Calculations with EAM in LAMMPS 22 Jul 2025 provided the lattice parameter a and elastic constant C12 of the 6 crystals with the fcc structure in the table.

```
crystal	a (Å)	C12 (GPa)
Zr	4.5317	82
Mg	4.4937	29
Ti	4.1547	88
Re	3.8967	311
Ru	3.8541	210
Co	3.5486	157
```

The elastic constant C12 ranges from 29 GPa for Mg to 311 GPa for Re. For most pairs of crystals in the table, the one with the higher elastic constant C12 has the smaller lattice parameter a. One deviation concerns Re and Co: with 311 GPa against 157 GPa, Re has the higher elastic constant C12, yet its lattice parameter a, 3.8967 Å, is larger than the 3.5486 Å of Co.